A table of band gap and effective electron mass for crystals that contain aluminium

Below are the band gap and effective electron mass of 10 crystals that contain aluminium. They come from r2SCAN calculations in the unnamed plane-wave code. Unlike the other columns, the mean atomic mass needs no calculation. The formula gives it.

```
crystal              band gap (eV)  mean atomic mass (u)  electron mass (mₑ)
ScAlO3 (P6_3/mmc)            4.576                 23.99                1.42
LuSc2AlO6 (P-6m2)            4.011                 38.79                0.60
ScAl2N3 (P6_3mc)             3.600                 23.49                0.90
Sc2Al4GaInO12 (P-1)          3.064                 28.72                0.40
Mg2AlCuSe4 (I-42m)           1.937                 56.88                0.18
AlGa3In2N6 (P31m)            1.658                 45.82                0.16
CaAl2Te4 (P-42m)             1.614                 86.35                0.23
Al2GaInBN5 (R3m)             1.474                 31.94                0.30
Al6BiSb5 (P-4m2)             1.360                 81.64                0.35
ScAlIn4As6 (P3m1)            0.865                 81.73                0.09
```

The effective electron mass is largest for ScAlO3, at 1.42 mₑ, and smallest for ScAlIn4As6, at 0.09 mₑ. A trend links the two properties. When the effective electron mass is larger, the mean atomic mass is usually lower.

An exception is CaAl2Te4. Its effective electron mass of 0.23 mₑ is larger than the 0.16 mₑ of AlGa3In2N6. Its mean atomic mass of 86.35 u is higher than the 45.82 u of AlGa3In2N6. On average, the effective electron mass is 0.81 mₑ for the 3 crystals that contain oxygen. For the rest, it is 0.32 mₑ. These calculations do not show whether all of these crystals can be made. Some exist only on paper.